### Calculated mean nearest-neighbour distance and density for crystals of three elements

For 15 crystals of three elements, mean nearest-neighbour distance and density were calculated with MS-PBEl using VASP. The results are tabulated below. The mean atomic mass is not a calculated result but follows from the formula.

| crystal | mean nearest-neighbour distance (Å) | density (g/cm³) | mean atomic mass (u) |
|---|---|---|---|
| TaNbB2 (P4/mmm) | 2.294 | 10.155 | 73.87 |
| TaNbAl6 (P4/mmm) | 2.721 | 5.701 | 54.47 |
| MnCdTe2 (P-4m2) | 2.778 | 5.191 | 105.64 |
| ScMnS2 (P4/mmm) | 2.607 | 3.836 | 41.00 |
| Zr3AlN (Cmcm) | 2.399 | 5.952 | 62.93 |
| GaB2As3 (Imm2) | 2.143 | 5.301 | 52.68 |
| Zr2AlSi2 (Immm) | 2.584 | 5.114 | 53.12 |
| Nb2PtSi2 (Immm) | 2.479 | 9.544 | 87.41 |
| ZrNbN2 (P-6m2) | 2.231 | 7.797 | 53.04 |
| W2Si3Ge (Amm2) | 2.613 | 10.521 | 87.43 |
| Ga2SbP (P-4m2) | 2.485 | 4.906 | 73.05 |
| YCuO2 (P6_3/mmc) | 1.947 | 4.891 | 46.11 |
| CdPbS2 (P4/mmm) | 2.879 | 6.661 | 95.93 |
| ScNbO4 (Cmmm) | 2.005 | 4.602 | 33.64 |
| Hf3AlN (Cmcm) | 2.360 | 11.549 | 115.29 |

A higher density generally goes with a higher mean atomic mass in this set. An exception: the density of ZrNbN2 is higher than that of MnCdTe2 (7.797 g/cm³ against 5.191 g/cm³), whereas its mean atomic mass is lower (53.04 u against 105.64 u).

MnCdTe2 is less dense than ZrNbN2 because its volume per atom, 33.79 Å³, exceeds that of ZrNbN2, 11.30 Å³, by enough to offset its heavier atoms. A further deviation concerns TaNbB2 and CdPbS2. Although TaNbB2 has the higher density (10.155 g/cm³, compared with 6.661 g/cm³ for CdPbS2), its mean atomic mass is lower, at 73.87 u compared with 95.93 u for CdPbS2. Density is mean atomic mass over volume per atom. The atoms of CdPbS2 are heavier, but each occupies 23.92 Å³, against 12.08 Å³ in TaNbB2, so CdPbS2 is less dense. The density is highest for Hf3AlN, at 11.549 g/cm³, and lowest for ScMnS2, at 3.836 g/cm³.